Calculated with G0W0@PBEsol in VASP: band gaps for 14 crystals of space group P6_3/mmc. All structures had been relaxed with PBEsol before these calculations. The mean atomic mass column comes from the formula, not from the calculations.

| crystal | band gap (eV) | mean atomic mass (u) |
|---|---|---|
| ScAuO2 | 2.8 | 68 |
| KS | 3.6 | 36 |
| BaO | 3.4 | 77 |
| NaNbSe2 | 0.8 | 68 |
| KLiS2 | 3.2 | 28 |
| Li3Sb | 1.1 | 36 |
| MgMoN2 | 1.3 | 37 |
| KNbS2 | 1.2 | 49 |
| MgO | 5.7 | 20 |
| ScInO3 | 3.6 | 42 |
| LiS | 2.6 | 20 |
| LiNbO2 | 2.4 | 33 |
| AlAgO2 | 2.8 | 42 |
| Si | 0.9 | 28 |

Band gap spans from 0.8 eV for NaNbSe2 to 5.7 eV for MgO. Here mean atomic mass says little about band gap. The 6 crystals that contain oxygen have a mean band gap of 3.5 eV, the rest 1.8 eV.